### Computed band gaps, crystals that contain hafnium

The table gives band gaps for 10 crystals that contain hafnium, calculated with rSCAN in GPAW. Before these calculations, each structure was relaxed using PBE+D3(BJ). Unlike the other columns, mean atomic mass follows from the formula alone.

| crystal | band gap (eV) | mean atomic mass (u) |
|---|---|---|
| Hf2Se3S (P3m1) | 0.605 | 104.3 |
| ZrHf3Se4S4 (Pm) | 0.638 | 89.2 |
| ZrHfTiS6 (R3) | 0.563 | 56.7 |
| HfSeS (P3m1) | 0.845 | 96.5 |
| ZrHfSe4 (P-3m1) | 0.397 | 97.6 |
| HfCl3 (P6_3/mcm) | 0.000 | 71.2 |
| ZrHfTiTe6 (R3) | 0.000 | 120.4 |
| HfTeSe (P3m1) | 0.000 | 128.4 |
| HfSeS (P6_3mc) | 0.881 | 96.5 |
| Hf2TiSe3S3 (P3m1) | 0.305 | 82.0 |

The mean atomic mass hardly differs between HfSeS (P3m1) and ZrHfSe4, 96.5 u and 97.6 u. Their band gap does: 0.845 eV and 0.397 eV. The mean atomic mass and the band gap appear unrelated across this table. The 6 crystals that contain sulfur have a mean band gap of 0.639 eV. The others average 0.099 eV.